Here you find 10 films that contain zirconium with their surface energy and minimum direct gap, each calculated with PBEsol in VASP.

```
crystal	crystal structure	film	surface energy (J/m²)	minimum direct gap (eV)
MgZr2O5(001)	Cmcm	5.2 Å	1.7	3.80
Sr2ZrHfN4(010)	C2/m	6.7 Å	1.5	1.00
ZrSe2(100)	Pca2_1	10.0 Å	0.9	0.92
ZrSiC2(11-20)	P6_3mc	5.0 Å	1.8	0.16
ZrSiO4(100)	I-4m2	5.6 Å	0.8	3.29
ZrS2(001)	P2_1/c	9.3 Å	0.9	1.20
Ba2ZrO4(001)	I4/mmm	13.4 Å	0.6	3.13
ZrGeO4(100)	I-4m2	7.6 Å	0.9	3.04
Cs2ZrI6(111)	Fm-3m	20.0 Å	0.1	1.78
ZrTiO4(001)	I4_1/a	10.4 Å	1.1	3.14
```

MgZr2O5(001) has the largest minimum direct gap in the table, 3.80 eV, and ZrSiC2(11-20) has the smallest, 0.16 eV. If you sort by minimum direct gap, the surface energies come out with no clear pattern. Averaged over the 5 crystals that contain oxygen, the minimum direct gap comes to 3.28 eV. The other crystals give a mean of 1.01 eV.